Calculated densities of states near the Fermi level for crystals that contain hafnium

The following table gives the densities of states near the Fermi level of 17 crystals that contain hafnium. The values are results of TPSS calculations carried out in VASP. Geometries were taken from a prior relaxation with PBEsol. Unlike the other quantities, the mean atomic mass requires no calculation beyond the formula.

| crystal | structure | mean atomic mass (u) | DOS within 0.2 eV of the Fermi level (states/eV per atom) |
|---|---|---|---|
| HfSi4Ge2C3 | I-4m2 | 47.2 | 0.27 |
| ZrHfTiN3 | Imm2 | 59.9 | 0.38 |
| HfTiCN | R3m | 63.1 | 0.29 |
| Zr2HfTiSi4 | Pmm2 | 65.1 | 0.40 |
| Zr2HfN3 | Immm | 67.2 | 0.31 |
| HfCo2Si2 | I4/mmm | 70.5 | 0.47 |
| HfNbN2 | P4/mmm | 74.9 | 0.42 |
| HfMoCN | P3m1 | 75.1 | 0.36 |
| HfNi2PtSi4 | Pm | 75.4 | 0.36 |
| HfV2Co2 | I4/mmm | 79.6 | 0.78 |
| Hf4TiN5 | R-3m | 83.2 | 0.32 |
| HfTaCN | R3m | 96.4 | 0.29 |
| HfNi2 | cubic Laves | 98.6 | 0.63 |
| Hf3TiN2 | Amm2 | 101.9 | 0.43 |
| HfTi | CsCl type | 113.2 | 2.15 |
| Hf2InC | P6_3/mmc | 121.0 | 0.24 |
| HfAlAu2 | Heusler | 149.9 | 0.30 |

The density of states near the Fermi level ranges from 0.24 states/eV per atom for Hf2InC to 2.15 states/eV per atom for HfTi. Between mean atomic mass and density of states near the Fermi level the table reveals no consistent trend.